Calculated density, transverse speed of sound and bulk modulus of crystals of space group Pm that contain germanium

Values: density, transverse speed of sound and bulk modulus of 11 crystals of space group Pm that contain germanium, obtained from PET-OMat-S calculations run in UPET.

| crystal | density (g/cm³) | transverse speed of sound (km/s) | bulk modulus (GPa) |
|---|---|---|---|
| PdPtGe | 13.179 | 1.7 | 164.97 |
| Ni3PdPt2SiGe2 | 11.367 | 1.9 | 171.90 |
| Co2PdIrGe4 | 9.837 | 2.4 | 143.52 |
| Ca2ZnGe3H2 | 4.256 | 2.5 | 46.26 |
| NiPdSiGe | 7.705 | 2.6 | 137.52 |
| Ni3IrSi2Ge2 | 8.713 | 2.7 | 157.42 |
| Co3PtSi2Ge2 | 8.857 | 2.9 | 166.53 |
| Co3Ni5Si3Ge | 7.843 | 3.1 | 195.23 |
| Co6Pd2Si7Ge | 6.796 | 3.3 | 171.65 |
| SiGe | 3.809 | 3.7 | 72.49 |
| Ti2V2Si3Ge | 5.116 | 3.9 | 148.96 |

The transverse speed of sound is highest for Ti2V2Si3Ge, at 3.9 km/s, and lowest for PdPtGe, at 1.7 km/s. In most pairs of crystals, the one with the higher transverse speed of sound has the lower density.

The trend fails for Co3Ni5Si3Ge against Ca2ZnGe3H2. With the higher transverse speed of sound (3.1 km/s against 2.5 km/s), Co3Ni5Si3Ge has the higher density (7.843 g/cm³ against 4.256 g/cm³). The 3 crystals that contain platinum average 2.2 km/s in transverse speed of sound, the others 3.0 km/s.